We list 6 crystals of space group Fm-3m that contain phosphorus in the table below. Each row shows the density, minimum direct gap and lattice parameter a of one crystal. These values were computed with PBE in Quantum ESPRESSO.

```
crystal   density (g/cm³)  minimum direct gap (eV)  a (Å)
Na3P                1.935                      0.5  7.000
Ca2SbPO6            4.485                      3.2  7.868
Sr2SbPO6            5.546                      3.0  7.978
Ba2SbPO6            6.413                      2.6  8.154
Ba2TaPO6            6.909                      2.0  8.243
Pb2SbPO6            8.490                      2.2  8.035
```

Pb2SbPO6 has the highest density in the table, at 8.490 g/cm³. Na3P has the lowest, at 1.935 g/cm³. The table shows a tendency. The density mostly grows with the lattice parameter a. Ba2SbPO6 and Pb2SbPO6 go against this tendency. The lattice parameter a of Ba2SbPO6 is larger, at 8.154 Å against 8.035 Å. Yet its density is lower, at 6.413 g/cm³ against 8.490 g/cm³. Going down the group in Ca2SbPO6 4.485 g/cm³, Sr2SbPO6 5.546 g/cm³, Ba2SbPO6 6.413 g/cm³, the density increases step by step.